### Band gaps for a set of crystals that contain gallium

For 9 crystals that contain gallium we computed the band gaps at the PBE level in ABINIT 10.8.3. The results are given in the following table. The mean atomic mass column is derived from the formula alone and is not part of the computed results.

\begin{tabular}{lrrr}
\hline
crystal & structure & mean atomic mass (u) & band gap (eV) \\
\hline
GaBi & CsCl type & 139 & 0.0 \\
AlGaBiSb & Pmm2 & 107 & 0.0 \\
Al3Ga3Sb3As2P & P31m & 70 & 0.2 \\
Ga3AsP2 & Imm2 & 58 & 1.0 \\
Y3GaIn2N6 & P4mm & 54 & 0.4 \\
Al2Ga3In3N8 & Pm & 45 & 1.0 \\
Al2Ga4PN5 & P3m1 & 36 & 0.0 \\
Al4GaInN6 & P3m1 & 31 & 1.3 \\
AlGaBN3 & P3m1 & 25 & 3.2 \\
\hline
\end{tabular}

On average, the band gap is 1.2 eV for the 5 crystals that contain nitrogen and 0.3 eV for all others. There is a tendency for a higher mean atomic mass to come with a smaller band gap, with some exceptions. The trend does not hold for Ga3AsP2 and Al2Ga4PN5. The mean atomic mass is 58 u for Ga3AsP2 and 36 u for Al2Ga4PN5, while the band gap is 1.0 eV for Ga3AsP2, which is larger than the 0.0 eV of Al2Ga4PN5.